## Minimum direct gap, mean nearest-neighbour distance and density of crystals of three elements

The table lists the minimum direct gap, mean nearest-neighbour distance and density of 11 crystals of three elements, calculated with r2SCAN in VASP 6.6.1. The mean atomic mass is determined by the formula and requires no calculation.

```
crystal,minimum direct gap (eV),mean nearest-neighbour distance (Å),density (g/cm³),mean atomic mass (u)
GaAl3As4 (Cc),1.791,2.4560,4.09,56.3
ZnSn3S4 (P3m1),1.589,2.5208,3.73,68.7
NaNbSe2 (P6_3/mmc),1.271,2.7019,5.58,68.5
Pb4TeS3 (R-3m),0.806,3.0293,7.66,131.6
Mg3GeO4 (Cmmm),2.696,2.1305,4.19,26.2
Be2SeS (P-4m2),3.217,2.1551,3.39,32.3
ZrHfSe4 (I-4m2),0.708,2.6456,6.06,97.6
Cd2TeS (P3m1),0.475,2.6255,5.29,96.1
CdSnO2 (I4mm),1.132,2.1605,6.07,65.8
Sn4Se7S (C2),1.753,2.5155,4.58,88.3
Ga6AsP5 (C222),1.806,2.3670,4.35,54.0
```

A larger mean nearest-neighbour distance tends to accompany a higher mean atomic mass, though not in every case. NaNbSe2 departs from this tendency: its mean nearest-neighbour distance is larger than that of Cd2TeS (2.7019 Å against 2.6255 Å), yet its mean atomic mass is lower (68.5 u against 96.1 u). Pb4TeS3 has the largest mean nearest-neighbour distance in the table, 3.0293 Å. The smallest value, 2.1305 Å, belongs to Mg3GeO4.